**Computed volume per atom and density for crystals that contain iron**

In this section I turn to 12 crystals that contain iron. Their volume per atom and density, as listed below, come from calculations with SevenNet-l3i5 that I carried out in SevenNet. The column of mean atomic masses stands apart from the others: its values follow from the composition alone.

<table>
<tr><th>crystal</th><th>structure</th><th>volume per atom (Å³)</th><th>mean atomic mass (u)</th><th>density (g/cm³)</th></tr>
<tr><td>FeCoPt</td><td>P3m1</td><td>12.57</td><td>103</td><td>13.646</td></tr>
<tr><td>VFeBi</td><td>half-Heusler</td><td>17.31</td><td>105</td><td>10.100</td></tr>
<tr><td>V4Fe4Bi3As</td><td>P-43m</td><td>16.57</td><td>94</td><td>9.429</td></tr>
<tr><td>Fe2Co3Ni</td><td>Pmm2</td><td>10.94</td><td>58</td><td>8.786</td></tr>
<tr><td>Fe5Co4Ni</td><td>P4/mmm</td><td>11.32</td><td>57</td><td>8.415</td></tr>
<tr><td>MnGaFe2</td><td>Heusler</td><td>11.68</td><td>59</td><td>8.399</td></tr>
<tr><td>Fe2SbP</td><td>P-6m2</td><td>14.72</td><td>66</td><td>7.457</td></tr>
<tr><td>Fe4C</td><td>Pm-3m</td><td>10.72</td><td>47</td><td>7.293</td></tr>
<tr><td>ScFe5</td><td>P6/mmm</td><td>13.29</td><td>54</td><td>6.749</td></tr>
<tr><td>TiFe</td><td>CsCl type</td><td>12.91</td><td>52</td><td>6.670</td></tr>
<tr><td>LaAl2FeO6</td><td>Fm-3m</td><td>10.42</td><td>34</td><td>5.492</td></tr>
<tr><td>Y2AlFeO6</td><td>Fm-3m</td><td>10.85</td><td>36</td><td>5.460</td></tr>
</table>

The largest volume per atom in the table belongs to VFeBi and the smallest to LaAl2FeO6. On the whole, crystals with a larger volume per atom also have a higher mean atomic mass, although the rule is not without exceptions. I note an exception in ScFe5 and MnGaFe2. Although ScFe5 has a larger volume per atom (13.29 Å³) than MnGaFe2 (11.68 Å³), its mean atomic mass of 54 u is lower than the 59 u found for MnGaFe2.